**Calculated maximum atomic spin moment, density and volume per atom of crystals of three elements**

The table lists the maximum atomic spin moment, density and volume per atom of 10 crystals of three elements, calculated with PBEsol in the unnamed plane-wave code.

```
crystal              max. spin moment of an atom (μB)  density (g/cm³)  volume per atom (Å³)
HfMn6Sn6 (P6/mmm)                                2.24             9.40                  16.6
Fe2Co3Ni3 (P4mm)                                 2.68             9.11                  10.6
FeCo3Si2 (Cm)                                    2.55             7.63                  10.5
Pa4S7O (P-43m)                                   0.69             7.76                  20.8
Th2CoAu3 (P-6m2)                                 1.10            14.53                  21.2
V3Ga3As8 (P-6)                                   0.26             4.92                  23.2
Zr2GaFe3 (P6_3/mmc)                              1.48             8.15                  14.2
RuWO5 (P4/nmm)                                   0.08             4.17                  20.7
In2CoCu (P4/mmm)                                 0.70             9.46                  15.4
ThGd2Fe9 (R3m)                                   6.81             9.99                  14.5
```

On the whole, the volume per atom is smaller where the maximum atomic spin moment is larger. Th2CoAu3 and RuWO5 go against this: Th2CoAu3 has the larger maximum atomic spin moment (1.10 μB against 0.08 μB), yet its volume per atom is larger (21.2 Å³ against 20.7 Å³).